The table lists the calculated formation energy and band gap of 12 crystals that contain bromine, obtained with PBEsol in Quantum ESPRESSO. The column of mean atomic mass comes from the formula, not from the calculations.

| crystal | structure | formation energy (eV/atom) | band gap (eV) | mean atomic mass (u) |
|---|---|---|---|---|
| Tl2BrCl | Fd-3m | -0.9329 | 1.916 | 131.03 |
| Hg2PBr | R3m | -0.1379 | 0.000 | 128.01 |
| Cs2Pb2H3Br3 | Pmm2 | -0.6600 | 0.888 | 92.30 |
| RbCuAgBr4 | P4_2/mmc | -0.7387 | 0.000 | 82.36 |
| Ca3AsBr3 | Pm-3m | -1.9019 | 1.499 | 62.12 |
| Rb2TiBr2Cl4 | Imm2 | -1.8118 | 1.504 | 57.82 |
| K3LiBr4 | Pm-3m | -1.7372 | 3.986 | 55.48 |
| Na3As2PBr2 | Fmm2 | -0.6117 | 0.630 | 51.20 |
| Sr2BBrN2 | R-3m | -1.4978 | 2.412 | 48.99 |
| CsBrF6 | R-3 | -1.6088 | 4.027 | 40.85 |
| Li3Ag3H5Br | P3m1 | -0.1133 | 0.000 | 35.78 |
| Li6PBrO5 | F-43m | -2.2250 | 5.320 | 17.89 |

The 3 crystals that contain lithium have a mean band gap of 3.102 eV, the others one of 1.431 eV. A higher formation energy mostly goes with a smaller band gap. Against this tendency, Sr2BBrN2 has a higher formation energy than Ca3AsBr3 (-1.4978 eV/atom and -1.9019 eV/atom) and still a larger band gap (2.412 eV and 1.499 eV).